### Computed band gaps for crystals of space group Imma

Below are 12 crystals of space group Imma. Their band gaps were calculated with LDA (VWN). The program was FLEUR. The structures used here come from an earlier relaxation with PBEsol. The mean atomic mass comes from the formula alone. No calculation was needed for it.

```
crystal    band gap (eV)  mean atomic mass (u)
LaAg2              0.000                   118
ZrWMo              0.000                   124
ZrHfSi2S2          0.000                    65
WMo                0.000                   140
ZnInPt             0.000                   125
ZnCdSnO4           0.421                    51
AlGaH6             0.811                    13
K2Mg2SbAs          1.098                    54
Ge2SiN4            2.267                    33
LaAlO3             3.742                    43
SrHfO3             3.926                    63
YAlO3              4.318                    33
```

Compare the band gap with the mean atomic mass. Where the band gap is larger, the mean atomic mass tends to be lower. Compare SrHfO3 with AlGaH6. SrHfO3 has a band gap of 3.926 eV, AlGaH6 one of 0.811 eV. Still, SrHfO3 has a higher mean atomic mass, with 63 u against 13 u. Group the crystals by whether they contain oxygen. There are 4 that do, with a mean band gap of 3.102 eV. The others have a mean band gap of 0.522 eV.